For 13 films with (001) faces, the net spin moment per atom, density of states near the Fermi level and work function listed here come from calculations with LDA, carried out in CP2K. These calculations started from structures already relaxed with PBE.

```json
[
  {"crystal": "MnO(001)", "crystal structure": "rock salt", "film": "8.9 Å", "net moment per atom (μB)": 2.442, "DOS within 0.2 eV of the Fermi level (states/eV per atom)": 0.276, "work function (eV)": 2.9},
  {"crystal": "Fe(001)", "crystal structure": "bcc", "film": "7.1 Å", "net moment per atom (μB)": 2.732, "DOS within 0.2 eV of the Fermi level (states/eV per atom)": 0.974, "work function (eV)": 3.4},
  {"crystal": "Ti3Se2S(001)", "crystal structure": "–", "film": "9 Å, S at the surface", "net moment per atom (μB)": 0.250, "DOS within 0.2 eV of the Fermi level (states/eV per atom)": 1.151, "work function (eV)": 4.1},
  {"crystal": "Fe2Ni(001)", "crystal structure": "I4/mmm", "film": "5.6 Å", "net moment per atom (μB)": 2.151, "DOS within 0.2 eV of the Fermi level (states/eV per atom)": 1.059, "work function (eV)": 4.3},
  {"crystal": "MnSi(001)", "crystal structure": "P2_13", "film": "4.5 Å", "net moment per atom (μB)": 1.166, "DOS within 0.2 eV of the Fermi level (states/eV per atom)": 0.637, "work function (eV)": 4.4},
  {"crystal": "MnB(001)", "crystal structure": "Pnma", "film": "6.2 Å", "net moment per atom (μB)": 0.901, "DOS within 0.2 eV of the Fermi level (states/eV per atom)": 0.795, "work function (eV)": 4.7},
  {"crystal": "FeB(001)", "crystal structure": "Pnma", "film": "6.0 Å", "net moment per atom (μB)": 0.928, "DOS within 0.2 eV of the Fermi level (states/eV per atom)": 0.637, "work function (eV)": 4.8},
  {"crystal": "MnP(001)", "crystal structure": "Pnma", "film": "11.7 Å", "net moment per atom (μB)": 0.886, "DOS within 0.2 eV of the Fermi level (states/eV per atom)": 0.602, "work function (eV)": 5.0},
  {"crystal": "MnCr2Te6(001)", "crystal structure": "–", "film": "8 Å, Cr at the surface", "net moment per atom (μB)": 0.805, "DOS within 0.2 eV of the Fermi level (states/eV per atom)": 0.571, "work function (eV)": 5.1},
  {"crystal": "MnTe2(001)", "crystal structure": "–", "film": "8 Å, Mn at the surface", "net moment per atom (μB)": 1.021, "DOS within 0.2 eV of the Fermi level (states/eV per atom)": 0.417, "work function (eV)": 5.2},
  {"crystal": "VO2(001)", "crystal structure": "rutile", "film": "5.7 Å", "net moment per atom (μB)": 0.333, "DOS within 0.2 eV of the Fermi level (states/eV per atom)": 0.524, "work function (eV)": 5.3},
  {"crystal": "MnSn2Te6(001)", "crystal structure": "–", "film": "8 Å, Sn at the surface", "net moment per atom (μB)": 0.329, "DOS within 0.2 eV of the Fermi level (states/eV per atom)": 0.508, "work function (eV)": 5.3},
  {"crystal": "Ti3Se2O4(001)", "crystal structure": "–", "film": "9 Å, Se at the surface", "net moment per atom (μB)": 0.089, "DOS within 0.2 eV of the Fermi level (states/eV per atom)": 0.463, "work function (eV)": 5.5}
]
```

There is a general trend linking the two properties. Crystals whose work function is larger mostly have a net spin moment per atom that is smaller. The comparison between MnTe2(001) and Ti3Se2S(001) breaks the pattern. The work function is 5.2 eV for MnTe2(001) and 4.1 eV for Ti3Se2S(001), but the net spin moment per atom of MnTe2(001), 1.021 μB, is larger than the 0.250 μB found for Ti3Se2S(001). Of all the crystals listed, Fe(001) has the largest net spin moment per atom, namely 2.732 μB, and Ti3Se2O4(001) the smallest, namely 0.089 μB.